**Computed mean nearest-neighbour distance, Young's modulus and band gap, crystals of space group C2/m**

Here we list 10 crystals of space group C2/m together with their mean nearest-neighbour distance, Young's modulus and band gap. The values are results of r2SCAN+rVV10 calculations that we run in the unnamed code.

```
crystal     mean nearest-neighbour distance (Å)  Young's modulus (GPa)  band gap (eV)
MnI2                                     2.8939                     28            2.3
GePb3Se4                                 2.6532                     31            0.2
SnPb3Se4                                 2.7469                     33            0.2
PbSbS2Br                                 2.7153                     33            1.4
La2GeI2                                  3.1678                     36            0.6
VSnSe4                                   2.5678                     42            0.0
Sr2SiN2Cl2                               2.2533                     45            3.1
HfPt3Se8                                 2.5292                     49            0.7
MgCdH4O4                                 1.2064                     87            3.1
Ba2LaNbO6                                2.1744                    116            3.6
```

At the top of the range for Young's modulus stands Ba2LaNbO6 with 116 GPa. At the bottom stands MnI2 with 28 GPa. In most cases, a larger mean nearest-neighbour distance goes together with a lower Young's modulus. One departure is seen for La2GeI2, whose mean nearest-neighbour distance of 3.1678 Å is larger than the 2.6532 Å of GePb3Se4, while its Young's modulus of 36 GPa is higher than the 31 GPa of GePb3Se4. A mean Young's modulus of 32 GPa holds for the 3 crystals that contain lead, against 58 GPa for the remaining ones.